Here are the band gap, surface energy and mean nearest-neighbour distance I got for 14 films that contain scandium. All values were calculated in the unnamed code with PBE.

```
crystal          crystal structure    film  band gap (eV)  surface energy (J/m²)  mean nearest-neighbour distance (Å)
ScNbSi2(010)                Pmc2_1   5.2 Å          0.000                    1.9                                 2.53
Y2ScInN4(100)               I4/mmm   7.2 Å          0.219                    0.9                                 2.28
Sc3GaN4(100)                I4/mmm   9.0 Å          0.957                    1.0                                 2.16
Sc2GeTe3Se(100)               Imm2  14.5 Å          0.519                    0.1                                 2.73
Sc4InN5(110)                I4/mmm   6.8 Å          1.034                    1.0                                 2.21
Sc2VN3(10-10)                P-3m1   8.0 Å          0.000                    2.3                                 2.04
Sc2Nb2AgAu(010)                 Cm   6.1 Å          0.000                    1.4                                 2.74
Sc3GaIn2N6(100)               C2/m  14.5 Å          0.000                    1.7                                 2.16
ScN(001)                 rock salt  20.3 Å          0.000                    1.2                                 2.23
ScAuSn(110)           half-Heusler   6.9 Å          0.000                    1.2                                 2.80
Sc2SeC(11-20)                  R3m   5.7 Å          0.724                    0.8                                 2.20
ScInCdO4(11-20)                R3m   8.7 Å          1.456                    0.9                                 2.10
ScTaCo2(110)                P4/mmm   8.7 Å          0.000                    1.7                                 2.52
ScNbB2(100)                 Pmn2_1   9.5 Å          0.000                    2.5                                 2.07
```

Of all the crystals in the table, ScNbB2(100) came out with the highest surface energy, 2.5 J/m², while Sc2GeTe3Se(100) came out with the lowest surface energy, 0.1 J/m². Crystals with a higher surface energy mostly had a smaller band gap. This did not hold for Sc4InN5(110) compared with Sc2GeTe3Se(100). With a higher surface energy of 1.0 J/m² against 0.1 J/m², Sc4InN5(110) still had a larger band gap, 1.034 eV against 0.519 eV. I split the table into the 3 crystals that contain niobium and the remainder. The mean surface energy was 1.9 J/m² for the first group and 1.2 J/m² for the second.